Band gap, ionisation energy, surface energy and electron affinity of films with (100) faces that contain nitrogen from calculation

Calculated band gap, ionisation energy, surface energy and electron affinity of 6 films with (100) faces that contain nitrogen are collected in the table. All values were obtained with HSE06 in VASP.

| crystal | crystal structure | film | band gap (eV) | ionisation energy (eV) | surface energy (J/m²) | electron affinity (eV) |
|---|---|---|---|---|---|---|
| TaNO(100) | P2_1/c | 9.8 Å | 2.73 | 7.62 | 1.412 | 4.888 |
| Zn2GaNO2(100) | Cmc2_1 | 9.6 Å | 2.90 | 6.29 | 0.827 | 3.388 |
| ZnAlNO(100) | Pca2_1 | 13.7 Å | 3.02 | 6.19 | 1.640 | 3.169 |
| TaZn2N3(100) | Cmc2_1 | 14.6 Å | 3.43 | 6.18 | 1.004 | 2.754 |
| InAlN2(100) | Pna2_1 | 8.6 Å | 2.15 | 5.91 | 1.766 | 3.760 |
| Mg2SbN3(100) | Cmc2_1 | 10.3 Å | 2.75 | 5.61 | 1.349 | 2.858 |

Where the band gap is larger, the electron affinity is usually smaller. TaNO(100) departs from this trend. Its band gap is larger than that of InAlN2(100) (2.73 eV against 2.15 eV), yet its electron affinity is larger (4.888 eV against 3.760 eV). The band gap spans from 2.15 eV for InAlN2(100) to 3.43 eV for TaZn2N3(100).